Crystals with the cubic perovskite structure and their calculated minimum direct gaps

For 9 crystals with the cubic perovskite structure, the table reports minimum direct gaps as obtained from calculations with PBE0. These calculations were carried out in PySCF. All calculations start from structures that had been relaxed with PBEsol. Unlike the other columns, the mean atomic mass comes from the formula alone.

| crystal | minimum direct gap (eV) | mean atomic mass (u) |
|---|---|---|
| BaSnO3 | 3.2 | 60.8 |
| ScGaO3 | 4.3 | 32.5 |
| PbTiO3 | 3.5 | 60.6 |
| CsGeI3 | 1.6 | 117.2 |
| BaTiO3 | 4.0 | 46.6 |
| BaZrO3 | 5.7 | 55.3 |
| CsSnI3 | 1.4 | 126.5 |
| CsPbI3 | 2.4 | 144.2 |
| LaGaO3 | 5.7 | 51.3 |

Crystals with a larger minimum direct gap tend to have a lower mean atomic mass. The trend does not hold for BaZrO3 relative to BaTiO3. The minimum direct gap is larger for BaZrO3 (5.7 eV) than for BaTiO3 (4.0 eV). The mean atomic mass of BaZrO3 (55.3 u) is nonetheless higher than that of BaTiO3 (46.6 u). Moving one element down its group gives the series CsGeI3 1.6 eV, CsSnI3 1.4 eV, CsPbI3 2.4 eV. The minimum direct gap rises at some steps and falls at others. A mean minimum direct gap of 4.4 eV is found for the 6 crystals that contain oxygen. The other crystals give a mean of 1.8 eV.